**Results for crystals of space group Pm-3m: degree of spin polarisation near the Fermi level, net spin moment per atom and density of states near the Fermi level**

The following values are calculated, not measured: degree of spin polarisation near the Fermi level, net spin moment per atom and density of states near the Fermi level for 6 crystals of space group Pm-3m, obtained with TPSS in VASP. The geometries used here come from an earlier relaxation with PBEsol. For clarity, the mean atomic mass is derived from the formula and is not a calculated result.

| crystal | mean atomic mass (u) | degree of spin polarisation (%) | net moment per atom (μB) | DOS within 0.2 eV of the Fermi level (states/eV per atom) |
|---|---|---|---|---|
| MgCo3C | 42.6 | 56 | 0.2 | 0.48 |
| ZnCo3C | 50.8 | 55 | 0.2 | 0.56 |
| CdNi3O4 | 44.1 | 73 | 0.7 | 0.18 |
| CdCo3O4 | 44.2 | 82 | 1.1 | 1.30 |
| Pr3InN | 110.3 | 80 | 1.4 | 2.81 |
| Fe3PdN | 57.6 | 64 | 1.6 | 0.76 |

As a rule, though not without exceptions, a higher mean atomic mass goes together with a larger net spin moment per atom in this table. An exception is ZnCo3C: its mean atomic mass (50.8 u) is higher than that of CdNi3O4 (44.1 u), yet its net spin moment per atom (0.2 μB) is smaller than that of CdNi3O4 (0.7 μB). Of the crystals listed, 3 contain cobalt. Their mean net spin moment per atom is 0.5 μB, while the others have a mean of 1.2 μB.